### Table of distance to the site's neighbours and change in volume per atom for point defects in crystals that contain oxygen

Each of the 11 point defects in crystals that contain oxygen in the table was calculated with r2SCAN in the unnamed plane-wave code, and the rows give the resulting distance to the site's neighbours and change in volume per atom.

| crystal | crystal structure | defect | mean distance to neighbours (Å) | change in volume (%) |
|---|---|---|---|---|
| Sr2HfSnO6 | C2/m | 16.7% F | 2.307 | 9.133 |
| Mg2SiO4 | spinel | Sb-doped, cell of 56 atoms | 2.307 | 3.633 |
| Ta2O5 | Cmmm | Re-doped, cell of 28 atoms | 1.950 | −0.595 |
| BaSnO3 | cubic perovskite | 16.7% S | 2.461 | 12.492 |
| ScGaO3 | Cm | Cd-doped, cell of 30 atoms | 2.307 | 2.177 |
| RuO2 | Pa-3 | H-doped, cell of 24 atoms | 1.986 | −0.453 |
| BaTiO3 | Amm2 | 25% Zr | 2.103 | 3.646 |
| CaTiGeO5 | C2/c | In-doped, cell of 32 atoms | 2.129 | 2.963 |
| LiOsO3 | R-3c | Ni-doped, cell of 40 atoms | 1.895 | 1.577 |
| Si3GeO8 | Immm | Ga-doped, cell of 48 atoms | 1.912 | 0.562 |
| LaTiO3 | Pnma | Sn-doped, cell of 40 atoms | 2.043 | 1.824 |

The distance to the site's neighbours spans from 1.895 Å for Ni-doped LiOsO3 to 2.461 Å for BaSnO3 with 16.7% S. The distance to the site's neighbours and the change in volume per atom move mostly in the same direction: a larger distance to the site's neighbours usually goes with a larger change in volume per atom. The distance to the site's neighbours of Cd-doped ScGaO3 is larger than that of BaTiO3 with 25% Zr, 2.307 Å compared with 2.103 Å, and still its change in volume per atom is smaller: 2.177 % for Cd-doped ScGaO3, 3.646 % for BaTiO3 with 25% Zr.